I calculated the lattice parameter c, mean nearest-neighbour distance and density of 8 crystals of space group P-6m2 with revPBE, using VASP, and the values are collected in the table below.

```
crystal    c (Å)  mean nearest-neighbour distance (Å)  density (g/cm³)
HfAlWC     13.97                               2.3602           11.144
ZrAlWC     14.03                               2.3718            8.547
TiAlWC     13.69                               2.2941            8.221
Y2GaInO6   12.06                               2.0957            5.481
Mg2MoIN2   11.50                               2.3484            5.135
Mg2MoBrN2   9.89                               2.2316            4.813
Mg2MoN2F    8.85                               2.0278            4.468
Mg2MoN2Cl   9.65                               2.1915            4.195
```

I see a general trend: a larger mean nearest-neighbour distance usually comes with a larger lattice parameter c. Mg2MoBrN2 and Y2GaInO6 don't fit the trend. Although Mg2MoBrN2 has the larger mean nearest-neighbour distance (2.2316 Å versus 2.0957 Å), its lattice parameter c is smaller: 9.89 Å against 12.06 Å. In TiAlWC 2.2941 Å, ZrAlWC 2.3718 Å, HfAlWC 2.3602 Å, the mean nearest-neighbour distance neither rises nor falls all the way down the group. I get the largest mean nearest-neighbour distance for ZrAlWC (2.3718 Å) and the smallest mean nearest-neighbour distance for Mg2MoN2F (2.0278 Å).

I should add that these calculations say nothing about whether every one of these crystals can be made. Some are known only on paper.